**Elastic constant C12 and minimum direct gap computed for crystals of two elements**

For 10 crystals of two elements, the elastic constant C12 and minimum direct gap were calculated with optB86b-vdW in VASP 6.6.1 and are given in the table.

\begin{tabular}{lrr}
\hline
crystal & C12 (GPa) & minimum direct gap (eV) \\
\hline
WTe2 (P6\_3/mmc) & 27 & 1.01 \\
WS2 (P6\_3/mmc) & 55 & 1.81 \\
YN (rock salt) & 80 & 0.56 \\
GaAs (zinc blende) & 46 & 0.23 \\
MgO (rock salt) & 89 & 4.79 \\
AlP (zinc blende) & 64 & 3.20 \\
AlN (rock salt) & 168 & 5.68 \\
CdSe (zinc blende) & 44 & 0.43 \\
ZnO (rock salt) & 143 & 2.16 \\
CdTe (zinc blende) & 34 & 0.56 \\
\hline
\end{tabular}

Crystals with a higher elastic constant C12 tend to have a larger minimum direct gap as well. GaAs does not follow this tendency. Compared with WTe2, it has the higher elastic constant C12 (46 GPa against 27 GPa), but the smaller minimum direct gap (0.23 eV against 1.01 eV). Among the crystals listed, the elastic constant C12 is highest for AlN at 168 GPa and lowest for WTe2 at 27 GPa.